Calculated maximum zone-centre phonon frequency without LO shift and volume per atom of crystals of three elements

The table lists the maximum zone-centre phonon frequency without LO shift and volume per atom of 11 crystals of three elements, calculated with PBEsol in the unnamed plane-wave code. Unlike the other columns, the mean atomic mass comes directly from the formula, not from the calculations.

| crystal | structure | mean atomic mass (u) | max. phonon at Γ, no LO shift (cm⁻¹) | volume per atom (Å³) |
|---|---|---|---|---|
| HfRhSb | half-Heusler | 134.39 | 205.16 | 20.134 |
| MnCrSe2 | P-3m1 | 66.22 | 211.05 | 16.837 |
| Sn5PbS6 | C2/m | 82.76 | 227.77 | 23.971 |
| V2FeW | Heusler | 85.39 | 273.79 | 12.773 |
| ScHfAl | P4/nmm | 83.48 | 274.18 | 21.355 |
| W3Si4Ge2 | C2/m | 89.90 | 418.56 | 13.872 |
| NiCuO2 | R-3m | 38.56 | 653.67 | 10.128 |
| Mg2SbN3 | Cmc2_1 | 35.40 | 723.30 | 13.535 |
| TaMoC2 | P-6 | 75.23 | 779.60 | 11.300 |
| InI3O9 | P6_3 | 49.19 | 811.35 | 15.687 |
| Al2GaN3 | P6_3mc | 27.62 | 837.19 | 10.771 |

Crystals with a higher mean atomic mass tend to have a lower maximum zone-centre phonon frequency without LO shift. The trend does not hold for W3Si4Ge2 and MnCrSe2. Although the mean atomic mass of W3Si4Ge2 is higher (89.90 u versus 66.22 u), its maximum zone-centre phonon frequency without LO shift, 418.56 cm⁻¹, is higher than that of MnCrSe2, 211.05 cm⁻¹. Al2GaN3 has the highest maximum zone-centre phonon frequency without LO shift in the table at 837.19 cm⁻¹, while HfRhSb has the lowest at 205.16 cm⁻¹.